Crystals that contain vanadium compared by c-axis product of resistivity and mean free path, basal-plane Drude plasma energy and c-axis phonon-limited resistivity at 300 K

Calculations with PBEsol in the unnamed code give the c-axis product of resistivity and mean free path, basal-plane Drude plasma energy and c-axis phonon-limited resistivity at 300 K shown here. The set holds 8 crystals that contain vanadium. The calculations do not give the mean atomic mass. It follows directly from the formula.

```json
[
  {"crystal": "NbVN2", "structure": "P3m1", "c-axis product of resistivity and mean free path (×10⁻¹⁶ Ω m²)": 15.95, "basal-plane Drude plasma energy (eV)": 3.260, "c-axis phonon-limited resistivity at 300 K (μΩ cm)": 77, "mean atomic mass (u)": 43},
  {"crystal": "NbVCO", "structure": "P3m1", "c-axis product of resistivity and mean free path (×10⁻¹⁶ Ω m²)": 22.23, "basal-plane Drude plasma energy (eV)": 3.840, "c-axis phonon-limited resistivity at 300 K (μΩ cm)": 60, "mean atomic mass (u)": 43},
  {"crystal": "TiTaV2Ge2", "structure": "P4mm", "c-axis product of resistivity and mean free path (×10⁻¹⁶ Ω m²)": 19.29, "basal-plane Drude plasma energy (eV)": 3.998, "c-axis phonon-limited resistivity at 300 K (μΩ cm)": 40, "mean atomic mass (u)": 79},
  {"crystal": "TaV", "structure": "P4/mmm", "c-axis product of resistivity and mean free path (×10⁻¹⁶ Ω m²)": 7.49, "basal-plane Drude plasma energy (eV)": 7.487, "c-axis phonon-limited resistivity at 300 K (μΩ cm)": 39, "mean atomic mass (u)": 116},
  {"crystal": "NbVC2", "structure": "P-6m2", "c-axis product of resistivity and mean free path (×10⁻¹⁶ Ω m²)": 5.63, "basal-plane Drude plasma energy (eV)": 4.673, "c-axis phonon-limited resistivity at 300 K (μΩ cm)": 14, "mean atomic mass (u)": 42},
  {"crystal": "NbVBC", "structure": "P3m1", "c-axis product of resistivity and mean free path (×10⁻¹⁶ Ω m²)": 7.69, "basal-plane Drude plasma energy (eV)": 5.857, "c-axis phonon-limited resistivity at 300 K (μΩ cm)": 11, "mean atomic mass (u)": 42},
  {"crystal": "ZrVB2", "structure": "P4/mmm", "c-axis product of resistivity and mean free path (×10⁻¹⁶ Ω m²)": 9.08, "basal-plane Drude plasma energy (eV)": 5.779, "c-axis phonon-limited resistivity at 300 K (μΩ cm)": 10, "mean atomic mass (u)": 41},
  {"crystal": "VMo2", "structure": "I4/mmm", "c-axis product of resistivity and mean free path (×10⁻¹⁶ Ω m²)": 7.35, "basal-plane Drude plasma energy (eV)": 7.506, "c-axis phonon-limited resistivity at 300 K (μΩ cm)": 5, "mean atomic mass (u)": 81}
]
```

Compare the two ends. VMo2 shows the highest basal-plane Drude plasma energy, 7.506 eV. NbVN2 shows the lowest basal-plane Drude plasma energy, 3.260 eV. Look at basal-plane Drude plasma energy and c-axis phonon-limited resistivity at 300 K side by side. A higher basal-plane Drude plasma energy usually comes with a lower c-axis phonon-limited resistivity at 300 K. TaV goes against this. Its basal-plane Drude plasma energy is higher than that of ZrVB2, 7.487 eV against 5.779 eV. Yet its c-axis phonon-limited resistivity at 300 K is higher: 39 μΩ cm against 10 μΩ cm.